The table lists 19 films that contain copper with their mean nearest-neighbour distance and surface energy, calculated with SevenNet-l3i5 in SevenNet.

```
crystal,crystal structure,film,mean nearest-neighbour distance (Å),surface energy (J/m²)
Ti2AlCu(110),Pmmm,6.9 Å,2.6979,1.42
LaCu2Ge2(100),I4/mmm,6.4 Å,2.5697,1.13
NaCuSe(100),P4/nmm,4.0 Å,2.5562,0.26
Cu4Pt(001),Immm,13.0 Å,2.5488,1.83
NiCu5(100),C2/m,12.2 Å,2.5275,1.24
CaCuP(11-20),P6_3/mmc,8.1 Å,2.4727,0.97
Al6Ni5Cu(010),Cmmm,6.1 Å,2.4682,1.52
Al3CoNiCu(010),Amm2,6.1 Å,2.4551,1.32
Co3Cu2(001),C2/m,7.9 Å,2.4334,1.95
CoCuPt(11-20),P3m1,6.6 Å,2.4199,1.77
Al3CoCu(11-20),P3m1,8.1 Å,2.4137,1.43
Co2Cu(100),I4/mmm,6.4 Å,2.4029,2.53
Co6Cu(11-20),R-3m,6.1 Å,2.3689,2.68
LiBeCuIr(110),F-43m,3.9 Å,2.3628,1.22
CoCu(11-20),WC type,4.9 Å,2.3590,1.89
CuAgS(010),Cmcm,6.7 Å,2.2784,0.27
Sr2CuO4(001),I4/mmm,18.3 Å,2.1169,0.45
ScInCu2O4(11-20),P-3m1,4.9 Å,1.8965,0.91
Al2CuAgO4(11-20),P-6m2,4.4 Å,1.8518,1.23
```

The surface energy does not follow the mean nearest-neighbour distance in any clear way here. NaCuSe(100) and Cu4Pt(001) have nearly the same mean nearest-neighbour distance, 2.5562 Å and 2.5488 Å, but clearly different surface energies, 0.26 J/m² and 1.83 J/m².